### Crystals of space group R-3m compared by electron mean free path at 300 K, mean nearest-neighbour distance and c-axis phonon-limited resistivity at 300 K

The 10 crystals of space group R-3m in this table are compared by electron mean free path at 300 K, mean nearest-neighbour distance and c-axis phonon-limited resistivity at 300 K. The calculations used r2SCAN and were run in the unnamed code.

```
crystal  electron mean free path at 300 K (nm)  mean nearest-neighbour distance (Å)  c-axis phonon-limited resistivity at 300 K (μΩ cm)
Ag5Pt3                                    22.6                                 2.82                                                   5
InCuSn                                    13.8                                 2.73                                                   8
LaZrN2                                     6.7                                 2.38                                                  23
Mg2InN                                     6.3                                 2.40                                                 207
Zr2C                                       6.3                                 2.30                                                  45
PtIr                                       5.4                                 2.74                                                   8
Zn2InN                                     5.3                                 2.33                                                  80
Y2C                                        4.1                                 2.49                                                 161
TiVC2                                      4.0                                 2.10                                                  26
V2AlC                                      2.6                                 2.20                                                  51
```

With some exceptions, the crystals with larger mean nearest-neighbour distances are also those with longer electron mean free paths at 300 K. Y2C and Zr2C run against this tendency. Although the mean nearest-neighbour distance of Y2C is larger, 2.49 Å as against 2.30 Å, its electron mean free path at 300 K (4.1 nm) is shorter than that of Zr2C (6.3 nm). A further case is given by PtIr, whose mean nearest-neighbour distance is 2.74 Å and thus larger than that of LaZrN2 (2.38 Å). Its electron mean free path at 300 K, however, is shorter: 5.4 nm for PtIr against 6.7 nm for LaZrN2. Although the mean nearest-neighbour distance of InCuSn (2.73 Å) is close to that of PtIr (2.74 Å), the electron mean free path at 300 K of InCuSn is 13.8 nm, clearly different from the 5.4 nm of PtIr.